Here 12 films that contain oxygen appear with their ionisation energy and band gap, each computed with PBE+D4 using CP2K. All structures were relaxed with PBE before these calculations.

| crystal | crystal structure | film | ionisation energy (eV) | band gap (eV) |
|---|---|---|---|---|
| Ga2O3(100) | C2/m | 18.2 Å | 7.12 | 2.0 |
| ZnO(110) | zinc blende | 8.2 Å | 5.99 | 1.3 |
| Al2O3(10-11) | R-3c | 6.0 Å | 8.11 | 4.8 |
| BiSbO4(010) | Cmmm | 11.2 Å | 6.09 | 0.7 |
| Sr4As2O(100) | I4/mmm | 9.7 Å | 2.56 | 0.6 |
| LuAlO3(11-20) | R3c | 7.9 Å | 6.11 | 3.6 |
| TeO3(11-20) | R-3c | 10.1 Å | 8.68 | 0.2 |
| AlGaO3(001) | C2/m | 22.4 Å | 7.15 | 1.4 |
| AlHO2(110) | Pnma | 6.9 Å | 5.90 | 3.1 |
| NaAuO2(100) | C2/m | 8.9 Å | 5.53 | 0.9 |
| MgO(001) | rock salt | 8.5 Å | 5.19 | 3.6 |
| BaO(110) | rock salt | 11.9 Å | 2.68 | 1.6 |

The table reveals no clear link between the ionisation energy and the band gap.